# Table of maximum shift of a host atom, outward shift of the neighbours and defect formation energy: point defects in crystals that contain oxygen

For 19 point defects in crystals that contain oxygen, the table shows maximum shift of a host atom, outward shift of the neighbours and defect formation energy. These are results of MACE-MPA-0+D3(BJ) calculations run in MACE.

| crystal | crystal structure | defect | max. shift of a host atom (Å) | mean outward shift of neighbours (Å) | defect formation energy (eV) |
|---|---|---|---|---|---|
| ZrGeO4 | I4_1/a | Zr vacancy, cell of 23 atoms | 0.49 | 0.211 | 16.43 |
| HfTi3O8 | Cmmm | Ti vacancy (site 2 of 2), cell of 23 atoms | 0.16 | 0.160 | 14.76 |
| BaTiO3 | P4mm | Ti vacancy, cell of 29 atoms | 0.34 | 0.180 | 13.81 |
| YTaO4 | P2/c | Y vacancy, cell of 23 atoms | 0.81 | 0.256 | 13.24 |
| ScAlO3 | R3c | Al vacancy, cell of 39 atoms | 0.26 | 0.130 | 12.23 |
| Mg2NbAlO6 | R3 | Al vacancy, cell of 39 atoms | 0.28 | 0.229 | 11.01 |
| TaInO4 | P2/c | In vacancy, cell of 23 atoms | 0.38 | 0.026 | 9.36 |
| MgZn3O4 | Pmm2 | Mg vacancy, −1% biaxial strain in the (001) plane, cell of 31 atoms | 0.16 | 0.130 | 7.22 |
| ZrSO | P4/nmm | O vacancy, cell of 23 atoms | 0.07 | 0.061 | 5.21 |
| NaClO4 | Cmcm | Na vacancy, cell of 35 atoms | 0.16 | 0.035 | 4.81 |
| SnO2 | Cmmm | O vacancy (site 2 of 2), −2.4% biaxial strain in the (110) plane, cell of 23 atoms | 0.17 | −0.069 | 4.75 |
| ScNbGe2O8 | I-4 | O vacancy (site 1 of 2), cell of 23 atoms | 0.23 | −0.233 | 3.91 |
| LiNbGeO5 | Pnma | O vacancy (site 1 of 4), cell of 31 atoms | 0.46 | −0.445 | 3.78 |
| ZrTi2Pb3O9 | Pmm2 | Pb vacancy (site 2 of 2), cell of 29 atoms | 0.55 | 0.098 | 3.66 |
| BaCa2PbO | P4/mmm | Pb vacancy, cell of 29 atoms | 0.34 | 0.053 | 2.60 |
| MgZn2O3 | Cmc2_1 | Zn-on-Mg antisite, cell of 24 atoms | 0.03 | 0.019 | 2.57 |
| Ti2SO | Imm2 | S vacancy, cell of 31 atoms | 0.54 | −0.254 | 1.96 |
| TaAlO4 | Pbcn | Ta-on-Al antisite, cell of 48 atoms | 0.13 | 0.070 | 0.46 |
| InCu7O4 | C2/m | Cu vacancy (site 4 of 4), cell of 23 atoms | 0.27 | −0.223 | 0.01 |

Of the crystals listed, the Y vacancy in YTaO4 has the largest outward shift of the neighbours (0.256 Å). The smallest belongs to the O vacancy in LiNbGeO5 (−0.445 Å). The defect formation energy and the outward shift of the neighbours broadly rise together in this table. The O vacancy in SnO2 goes against this. Its defect formation energy is higher than that of the Ta-on-Al antisite in TaAlO4 (4.75 eV against 0.46 eV), yet its outward shift of the neighbours is smaller (−0.069 Å against 0.070 Å). A further exception is the In vacancy in TaInO4 against the Pb vacancy in ZrTi2Pb3O9. Its defect formation energy is higher, 9.36 eV to 3.66 eV, but its outward shift of the neighbours, 0.026 Å, is smaller than the 0.098 Å of the Pb vacancy in ZrTi2Pb3O9. The 3 crystals that contain germanium have a mean outward shift of the neighbours of −0.156 Å. The others average 0.056 Å.

Only neutral defects are considered. Atoms added or removed are exchanged with the pure elements.